Calculations with r2SCAN+D4 in VASP give the volume per atom and density of the 7 crystals of three elements shown in the table. Mean atomic masses derive from the formulas, not from the calculations.

| crystal | structure | volume per atom (Å³) | mean atomic mass (u) | density (g/cm³) |
|---|---|---|---|---|
| KCaF3 | cubic perovskite | 17.24 | 27.2 | 2.62 |
| BaZrO3 | cubic perovskite | 14.88 | 55.3 | 6.17 |
| ZnSn2N2 | P-4m2 | 17.27 | 66.2 | 6.36 |
| KTaO3 | cubic perovskite | 12.71 | 53.6 | 7.00 |
| Nb2PC | P6_3/mmc | 13.55 | 57.2 | 7.01 |
| TaSeS | P3m1 | 21.16 | 97.3 | 7.64 |
| YOs2Si2 | I4/mmm | 16.60 | 105.1 | 10.51 |

In most cases the mean atomic mass is higher where the density is higher. Although the density of KTaO3 is higher than that of BaZrO3 (7.00 g/cm³ against 6.17 g/cm³), its mean atomic mass is lower (53.6 u against 55.3 u). In BaZrO3 the volume per atom is 14.88 Å³, against 12.71 Å³ in KTaO3. This difference makes BaZrO3 less dense than KTaO3, even though its atoms are heavier. Of the crystals listed, YOs2Si2 has the highest density (10.51 g/cm³) and KCaF3 the lowest density (2.62 g/cm³).